The table covers 8 crystals of space group Ia-3. Its columns give the density and mean nearest-neighbour distance, computed with SevenNet-0 in SevenNet. Unlike the other values, the mean atomic mass is simply worked out from the formula.

| crystal | density (g/cm³) | mean nearest-neighbour distance (Å) | mean atomic mass (u) |
|---|---|---|---|
| Sn | 5.94 | 2.902 | 119 |
| Ge | 5.51 | 2.482 | 73 |
| In2O3 | 6.75 | 2.170 | 56 |
| Y2O3 | 4.89 | 2.272 | 45 |
| Mn2O3 | 4.72 | 1.968 | 32 |
| V2O3 | 4.52 | 2.012 | 30 |
| Sc2O3 | 3.76 | 2.103 | 28 |
| Al2O3 | 3.76 | 1.880 | 20 |

Of all the crystals here, Sn has the largest mean nearest-neighbour distance: 2.902 Å. At the other end sits Al2O3, with 1.880 Å. Compare the mean nearest-neighbour distance with the mean atomic mass. In most cases the crystal whose mean nearest-neighbour distance is larger also has the higher mean atomic mass. Compare Sc2O3 and Mn2O3. Sc2O3 has the larger mean nearest-neighbour distance, 2.103 Å against 1.968 Å. But its mean atomic mass, 28 u, is lower than the 32 u of Mn2O3.